Below are density and lattice parameter a of 7 crystals of space group Pmn2_1. All values were calculated with Stillinger-Weber in LAMMPS 22 Jul 2025.

```
crystal  density (g/cm³)  a (Å)
Hg2TeS             8.024  4.322
Hg2SeS             8.004  4.217
HgCdTe2            6.971  4.575
ZnCdSe2            5.551  4.147
Cd2SeS             5.316  4.201
Zn2SeS             4.687  3.916
CdZnS2             4.523  3.997
```

A larger lattice parameter a is mostly found in crystals whose density is higher. An exception: Hg2TeS has a higher density than HgCdTe2 (8.024 g/cm³ against 6.971 g/cm³), while its lattice parameter a is smaller (4.322 Å against 4.575 Å). Down one group the density rises steadily, as the series Zn2SeS 4.687 g/cm³, Cd2SeS 5.316 g/cm³, Hg2SeS 8.004 g/cm³ shows. Among the 3 crystals that contain mercury, the mean density is 7.666 g/cm³. Among the others it is 5.019 g/cm³.